## The effective electron mass, effective hole mass and mean nearest-neighbour distance of crystals of four elements from calculation

Below are the effective electron mass, effective hole mass and mean nearest-neighbour distance of 9 crystals of four elements. They were calculated, not measured. The method was r2SCAN, and the program was VASP 6.6.1.

| crystal | structure | electron mass (mₑ) | hole mass (mₑ) | mean nearest-neighbour distance (Å) |
|---|---|---|---|---|
| AlGa2In3As6 | Cm | 0.04 | 0.10 | 2.52 |
| Al4SbAsP2 | Pm | 0.31 | 0.27 | 2.42 |
| GaIn3Hg2Se8 | C2 | 0.13 | 0.28 | 2.55 |
| Ge4Sn3Te6Se | Cm | 0.23 | 0.29 | 2.84 |
| BaSrHgP2 | Cmc2_1 | 0.19 | 0.30 | 2.86 |
| Al2Ga3InN6 | R3 | 0.21 | 0.59 | 1.93 |
| LuYAl2O6 | P-3m1 | 0.41 | 1.27 | 1.92 |
| Ba2ZnB2O6 | R-3m | 0.46 | 1.36 | 1.70 |
| ZrHfSn2O8 | P2_1 | 0.43 | 1.72 | 2.07 |

The table shows a tendency. A larger effective electron mass usually comes with a smaller mean nearest-neighbour distance. Al4SbAsP2 and Al2Ga3InN6 go against this tendency. Al4SbAsP2 has the larger effective electron mass, 0.31 mₑ against 0.21 mₑ. Yet its mean nearest-neighbour distance is larger, 2.42 Å against 1.93 Å. No crystal in the table exceeds the mean nearest-neighbour distance of BaSrHgP2, which is 2.86 Å. None falls below that of Ba2ZnB2O6, which is 1.70 Å. The results do not establish that all of these crystals can be made. Several may exist only on paper.